**Crystals of space group C2/m that contain oxygen, mean nearest-neighbour distance, density and formation energy**

The mean nearest-neighbour distance, density and formation energy in this table come from HSE06 calculations in the unnamed plane-wave code and cover 20 crystals of space group C2/m that contain oxygen. The mean atomic mass column comes from the chemical formula alone.

| crystal | mean nearest-neighbour distance (Å) | density (g/cm³) | formation energy (eV/atom) | mean atomic mass (u) |
|---|---|---|---|---|
| Cd2Ag3BiO6 | 2.1188 | 7.486 | −0.6598 | 71 |
| AlGa2Au3O6 | 1.9789 | 10.071 | −1.4349 | 71 |
| ZnCdHgO3 | 2.0754 | 8.812 | −0.8685 | 71 |
| CaMg2Hg3O6 | 2.0228 | 7.426 | −1.5893 | 66 |
| Ba2Cu2O3 | 1.9952 | 5.003 | −1.7490 | 64 |
| MgBi2O6 | 2.0142 | 7.306 | −1.0104 | 60 |
| MgTa2O6 | 1.8781 | 7.184 | −2.8946 | 54 |
| AlGa2Ag3O6 | 1.9813 | 6.934 | −1.5262 | 49 |
| Sr4MnCuO6 | 2.0745 | 5.200 | −2.2958 | 47 |
| Y2ScCu3O6 | 1.9238 | 4.881 | −2.5323 | 42 |
| Sc2InCu3O6 | 1.9108 | 5.181 | −2.0875 | 41 |
| Al2GaInCu4O8 | 1.8852 | 5.781 | −1.7058 | 39 |
| YSc2Cu3O6 | 1.9137 | 4.738 | −2.5348 | 39 |
| Sc3Ga4InO12 | 1.9710 | 5.383 | −2.5772 | 36 |
| Co2As2O7 | 1.7541 | 4.772 | −1.4139 | 35 |
| MgNb2O6 | 1.8630 | 4.571 | −2.7745 | 34 |
| SrCa4O5 | 2.3796 | 3.762 | −2.9326 | 33 |
| Ca3V2O8 | 1.8302 | 3.413 | −2.9152 | 27 |
| MgV2O6 | 1.7225 | 3.098 | −2.5384 | 25 |
| MgP2O6 | 1.5733 | 2.946 | −2.2585 | 20 |

Where the mean nearest-neighbour distance is larger, the mean atomic mass is usually higher too. One exception is SrCa4O5: its mean nearest-neighbour distance is larger than that of MgTa2O6 (2.3796 Å against 1.8781 Å), yet its mean atomic mass is lower (33 u against 54 u).

MgV2O6 1.7225 Å, MgNb2O6 1.8630 Å, MgTa2O6 1.8781 Å: replacing one element by heavier members of its group raises the mean nearest-neighbour distance at every step. Of all entries, SrCa4O5 has the largest mean nearest-neighbour distance, at 2.3796 Å, and MgP2O6 has the smallest, at 1.5733 Å. With almost equal mean nearest-neighbour distances, 1.9789 Å for AlGa2Au3O6 and 1.9710 Å for Sc3Ga4InO12, the two still differ clearly in mean atomic mass: 71 u against 36 u.